Films with (111) faces, surface energy and mean nearest-neighbour distance

For 10 films with (111) faces we now have surface energy and mean nearest-neighbour distance, calculated at the PBE level in VASP. They are all in the table.

| crystal | crystal structure | film | surface energy (J/m²) | mean nearest-neighbour distance (Å) |
|---|---|---|---|---|
| Rh(111) | fcc | 15.3 Å | 2.04 | 2.6793 |
| FeNi3(111) | Cu3Au type | 6.1 Å | 2.00 | 2.4715 |
| NiSi2(111) | fluorite | 18.9 Å | 1.02 | 2.3413 |
| Cu2O(111) | Pn-3m | 7.5 Å | 0.76 | 1.8594 |
| ZnAl3(111) | Cu3Au type | 9.3 Å | 0.73 | 2.8087 |
| LiZn(111) | Fd-3m | 14.2 Å | 0.69 | 2.6282 |
| LaSn3(111) | Cu3Au type | 8.3 Å | 0.51 | 3.1845 |
| LaBi3(111) | Cu3Au type | 8.7 Å | 0.38 | 3.4097 |
| K(111) | bcc | 21.2 Å | 0.14 | 4.4747 |
| K2PtBr6(111) | Fm-3m | 12.2 Å | 0.05 | 2.7351 |

The surface energy of Rh(111) is highest in the table at 2.04 J/m², while that of K2PtBr6(111) is lowest at 0.05 J/m². Surface energy and mean nearest-neighbour distance tend to move in opposite directions here: where the surface energy is higher, the mean nearest-neighbour distance is mostly smaller. Not every pair follows it. For Rh(111) the surface energy is 2.04 J/m² and for Cu2O(111) it is 0.76 J/m², but the mean nearest-neighbour distance of Rh(111) (2.6793 Å) is larger than that of Cu2O(111) (1.8594 Å).